Calculated values of maximum atomic spin moments for crystals that contain tantalum

Calculations with MS2 in VASP supply the maximum atomic spin moments of 8 crystals that contain tantalum, and the table collects the results. The structures used here were not relaxed with the same method but had been relaxed beforehand with PBEsol. Unlike the other columns, the mean atomic mass is not computed from the calculations. It is fixed by the formula alone.

```
crystal             mean atomic mass (u)  max. spin moment of an atom (μB)
Ti4TaN5 (P-6m2)                     44.2                             0.633
Ba2TaRuO6 (P4/mmm)                  65.3                             0.792
TaCrN2 (P-6m2)                      65.2                             0.984
TaVSe5 (P2/m)                       89.5                             1.361
Ta4Cr3WN8 (P-6m2)                   73.5                             1.470
Ta2CrWN4 (Pmm2)                     81.7                             1.831
Ba2TaFeO6 (P4/mmm)                  60.7                             2.078
TaNbCrN3 (Imm2)                     61.3                             2.503
```

The mean atomic mass does not appear to follow the maximum atomic spin moment in any clear way for these crystals. Of all the crystals in the table, TaNbCrN3 has the largest maximum atomic spin moment, at 2.503 μB, whereas Ti4TaN5 has the smallest maximum atomic spin moment, at 0.633 μB.